**The mean nearest-neighbour distance, effective electron mass and effective hole mass of crystals of space group P31m**

For 9 crystals of space group P31m, the mean nearest-neighbour distance, effective electron mass and effective hole mass were calculated with PBE in VASP, and the results are collected in the following table.

| crystal | mean nearest-neighbour distance (Å) | electron mass (mₑ) | hole mass (mₑ) |
|---|---|---|---|
| ZnBe5Cd3Hg3S12 | 2.28 | 0.167 | 0.4 |
| Mg6Te5Se | 2.73 | 0.179 | 0.5 |
| AlB5P5N | 1.84 | 0.336 | 0.4 |
| Zn5BeO6 | 1.86 | 0.214 | 0.7 |
| Mg3Cd3Te5S | 2.71 | 0.122 | 0.3 |
| AlIn3B2N6 | 1.77 | 0.148 | 0.4 |
| Al3GaB2N6 | 1.72 | 0.421 | 0.7 |
| Cd6Te5Se | 2.79 | 0.054 | 0.2 |
| AlIn5P6 | 2.49 | 0.076 | 0.2 |

Among the crystals listed, Cd6Te5Se has the largest mean nearest-neighbour distance, at 2.79 Å, whereas the smallest mean nearest-neighbour distance, 1.72 Å, belongs to Al3GaB2N6. As a rule, though not without exceptions, the crystals with the larger mean nearest-neighbour distances are those with the smaller effective electron masses. An exception is provided by Mg6Te5Se and AlIn3B2N6. The mean nearest-neighbour distance is larger for Mg6Te5Se, at 2.73 Å compared with 1.77 Å, yet the effective electron mass of Mg6Te5Se is larger, at 0.179 mₑ compared with 0.148 mₑ.